Table of defect formation energy, maximum shift of a host atom and outward shift of the neighbours for point defects in crystals that contain silicon

For 13 point defects in crystals that contain silicon, the defect formation energy, maximum shift of a host atom and outward shift of the neighbours were calculated with PBE, using GPAW 26.7.0. The table collects the results.

```
crystal     crystal structure                                                                                        defect  defect formation energy (eV)  max. shift of a host atom (Å)  mean outward shift of neighbours (Å)
SiGe2Sn                    Cm                                             Sn-on-Ge antisite (site 2 of 4), cell of 32 atoms                          0.33                          0.135                                  0.13
Si2Ge3Sn                 P3m1                                                   Ge vacancy (next to 4 Si), cell of 23 atoms                          2.36                          2.070                                 -0.62
Si2Ge3SnN8                 Pm                                                    Si vacancy (site 1 of 2), cell of 27 atoms                         10.65                          0.326                                  0.01
Si3Ge3N8                 R-3m                                             Ge-on-Si antisite (6-fold site), cell of 28 atoms                          2.33                          0.068                                  0.06
SiGe                       Pm                                                    Si vacancy (site 2 of 4), cell of 31 atoms                          2.48                          0.388                                 -0.28
Si3Ge3C2                 P3m1                                                    Si vacancy (site 1 of 3), cell of 31 atoms                          2.08                          0.325                                  0.05
TiSiC2                 P6_3mc                                                                  Si vacancy, cell of 31 atoms                          4.90                          1.761                                  0.70
SiGe5                      Cm  Si-on-Ge antisite (site 3 of 5), +1.5% biaxial strain in the (11-20) plane, cell of 24 atoms                         -0.07                          0.046                                 -0.04
SiGe2                    P3m1                                                    Ge vacancy (site 8 of 8), cell of 35 atoms                          2.13                          0.434                                 -0.43
SiGe4                    C2/m                                             Si-on-Ge antisite (site 3 of 4), cell of 30 atoms                          0.06                          0.047                                 -0.05
Si3Ge3SnC                 R3m                                                            C-on-Si antisite, cell of 32 atoms                          2.73                          0.428                                 -0.43
SiPbC2                  P-4m2                                                           Pb-on-Si antisite, cell of 32 atoms                          3.04                          0.313                                  0.31
MoSi3C4                  P3m1                                                     C vacancy (site 3 of 4), cell of 31 atoms                          0.90                          0.196                                 -0.15
```

The defect formation energy ranges from -0.07 eV for the Si-on-Ge antisite in SiGe5 to 10.65 eV for the Si vacancy in Si2Ge3SnN8. Crystals with a larger maximum shift of a host atom mostly have a higher defect formation energy as well. The Ge vacancy in Si2Ge3Sn and the Si vacancy in Si2Ge3SnN8 go against the tendency. With 2.070 Å against 0.326 Å, the maximum shift of a host atom of the Ge vacancy in Si2Ge3Sn is larger, while its defect formation energy, 2.36 eV, is lower than that of the Si vacancy in Si2Ge3SnN8, 10.65 eV. For the Si vacancy in Si2Ge3SnN8 and the Si vacancy in Si3Ge3C2, the maximum shifts of a host atom almost match at 0.326 Å and 0.325 Å, yet the defect formation energies are clearly apart, 10.65 eV against 2.08 eV.